**A comparison of crystals of space group Pmma by bulk modulus, formation energy, shear modulus and minimum optical phonon frequency**

This table contains 7 crystals of space group Pmma together with their bulk modulus, formation energy, shear modulus and minimum optical phonon frequency. None of the values were taken from elsewhere, since I calculated all of them with PET-MAD-S 1.6 in UPET.

| crystal | bulk modulus (GPa) | formation energy (eV/atom) | shear modulus (GPa) | min. optical phonon at Γ (cm⁻¹) |
|---|---|---|---|---|
| SrCd4Ir | 51.21 | -0.1998 | 19 | 31.48 |
| Cu3AuSn4 | 81.92 | 0.0079 | 27 | 25.89 |
| HfTiGe2 | 114.34 | -0.4397 | 37 | -33.50 |
| TiNbSi4 | 142.11 | -0.5063 | 94 | 77.05 |
| Pt2SiGe | 154.84 | -0.4212 | 40 | 43.20 |
| WMo3 | 191.94 | -0.0024 | 104 | 93.49 |
| VMoC2 | 261.89 | -0.1653 | 215 | 164.94 |

The minimum optical phonon frequency ranges from -33.50 cm⁻¹ for HfTiGe2 to 164.94 cm⁻¹ for VMoC2. As far as I can see, the minimum optical phonon frequency tends to be higher where the shear modulus is higher, with some exceptions. For HfTiGe2 and SrCd4Ir, the relation is reversed. The shear modulus of HfTiGe2 is higher (37 GPa against 19 GPa), but its minimum optical phonon frequency is lower (-33.50 cm⁻¹ against 31.48 cm⁻¹).

I have listed imaginary phonon frequencies as negative numbers in the table. Wherever one appears, the structure is not stable in this form.